The table below lists the mean nearest-neighbour distance, electron affinity, minimum direct gap and ionisation energy of 13 films with (010) faces, calculated with LDA in CP2K 2026.2.

```
crystal,crystal structure,film,mean nearest-neighbour distance (Å),electron affinity (eV),minimum direct gap (eV),ionisation energy (eV)
TiO2(010),Pbca,13.9 Å,1.85,5.8,2.3,8.055
SnSiO4(010),Cmmm,6.4 Å,1.83,6.2,1.8,7.997
NaNO2(010),Imm2,5.4 Å,1.51,4.1,2.5,6.545
ZnCdSe2(010),Pmc2_1,14.4 Å,2.47,4.4,1.2,5.613
Zn3Hg2SeS4(010),Imm2,4.0 Å,2.29,3.8,1.6,5.311
GaIn2P3(010),Imm2,18.2 Å,2.41,4.3,0.9,5.204
In2IBr(010),Amm2,9.3 Å,3.01,3.9,1.3,5.177
AlGa2N3(010),Immm,4.2 Å,2.03,3.4,1.5,4.820
AlIn2SbP2(010),Imm2,10.7 Å,2.50,4.4,0.6,4.774
GeSnS2(010),Cm,7.8 Å,2.47,4.0,0.9,4.761
ZnBi(010),Pbca,7.9 Å,2.65,4.4,0.5,4.573
Sc2InN3(010),Immm,6.8 Å,2.20,3.3,1.3,4.404
Sc2Al4Ga3N9(010),–,"14 Å, Sc at the surface",1.90,2.2,1.6,3.623
```

The mean nearest-neighbour distance ranges from 1.51 Å for NaNO2(010) to 3.01 Å for In2IBr(010). There is a general tendency for the minimum direct gap to fall as the mean nearest-neighbour distance rises, though not in every case. This does not hold for In2IBr(010) and GaIn2P3(010). Although In2IBr(010) has a larger mean nearest-neighbour distance, 3.01 Å against 2.41 Å, its minimum direct gap of 1.3 eV is larger than the 0.9 eV of GaIn2P3(010).